Crystals that contain sulfur compared by elastic constant C13, transverse speed of sound and longitudinal speed of sound

Each row of the table belongs to one of 8 crystals that contain sulfur and shows its elastic constant C13, transverse speed of sound and longitudinal speed of sound, as SIESTA calculates them with PW91.

| crystal | structure | C13 (GPa) | transverse speed of sound (km/s) | longitudinal speed of sound (km/s) |
|---|---|---|---|---|
| ZnCd2S3 | I-4m2 | 53.8 | 2.2 | 4.479 |
| CdHgS2 | P3m1 | 46.7 | 1.7 | 3.776 |
| Cd2SeS | P3m1 | 41.1 | 1.7 | 3.793 |
| Hg2SeS | R3m | 39.0 | 1.3 | 3.073 |
| Cd2SeS | R3m | 36.2 | 1.8 | 3.802 |
| Cd3TeSeS | P3m1 | 33.5 | 1.6 | 3.501 |
| Mg2SeS | R3m | 32.5 | 2.6 | 5.295 |
| Mg3TeSeS | P3m1 | 27.7 | 2.3 | 4.566 |

When we move to crystals whose longitudinal speed of sound is higher, the transverse speed of sound mostly becomes higher too. The transverse speed of sound ranges from 1.3 km/s for Hg2SeS to 2.6 km/s for Mg2SeS.